What follows are the calculated volume per atom, formation energy and density of 16 crystals of four elements. The method was PBEsol, and the program was GPAW.

```
crystal        structure  volume per atom (Å³)  formation energy (eV/atom)  density (g/cm³)
Hf2NiPtSi2        P2_1/m                  15.1                      -1.051            12.23
Al9NiAgIr           P4mm                  14.9                      -0.202             5.60
PtSi5SnC5           P3m1                  12.3                       0.025             5.77
SrZrCo2O6         P4/mmm                  10.0                      -1.957             6.51
Zr3Hf3Al6C10       P-3m1                  11.9                      -0.610             6.91
AlGaInAs3             Cm                  24.5                      -0.306             4.92
ScZnGaC2           P-4m2                  13.7                       0.545             4.95
KCrAs2O7              C2                  17.7                      -1.485             3.01
NiCuAu2Sn2          Immm                  17.3                      -0.147            12.03
Ta3Nb3B4C2         P-3m1                  11.6                      -0.642            10.62
Al2In2SbP3            Pm                  24.8                      -0.233             4.17
ZrTiSi3Ge             C2                  15.5                      -0.605             5.29
MgZnGe2O4             Pm                  13.8                      -1.465             4.51
Si5Ge8Sn6C            Pm                  24.1                       0.201             4.98
Cs4Au4I7Br5         Cmm2                  37.1                      -0.959             5.83
BeGeTeC       I2_12_12_1                  16.6                       0.429             5.53
```

For this set of crystals, the volume per atom does not track the formation energy. The mean formation energy comes to -1.636 eV/atom for the 3 crystals that contain oxygen. It comes to -0.273 eV/atom for all the others. The formation energy spans a range from -1.957 eV/atom for SrZrCo2O6 to 0.545 eV/atom for ScZnGaC2.